Crystals of space group R3 that contain oxygen: band gap and maximum atomic spin moment

We calculated band gap and maximum atomic spin moment for 7 crystals of space group R3 that contain oxygen with r2SCAN, running VASP 6.6.1. The values follow. The crystal structures were relaxed beforehand with PBE. The mean atomic mass column follows directly from each formula.

```
crystal    mean atomic mass (u)  band gap (eV)  max. spin moment of an atom (μB)
ZrTiNi2O6                    35            2.3                              1.66
InFeBi2O6                    68            1.8                              4.07
AlFeBi2O6                    60            1.7                              4.09
GaFeBi2O6                    64            1.7                              4.07
MnFeP2O6                     27            1.4                              4.49
Cr2BiSbO6                    53            0.7                              2.92
TiRu2BiO6                    55            0.0                              0.57
```

Of all entries, MnFeP2O6 has the largest maximum atomic spin moment (4.49 μB) and TiRu2BiO6 the smallest (0.57 μB). No clear link between maximum atomic spin moment and band gap appears here. Mean maximum atomic spin moment: 4.18 μB for the 4 crystals that contain iron, 1.72 μB for the others.

Whether every crystal here can actually be made is not shown by calculations of this kind. Some exist only on paper.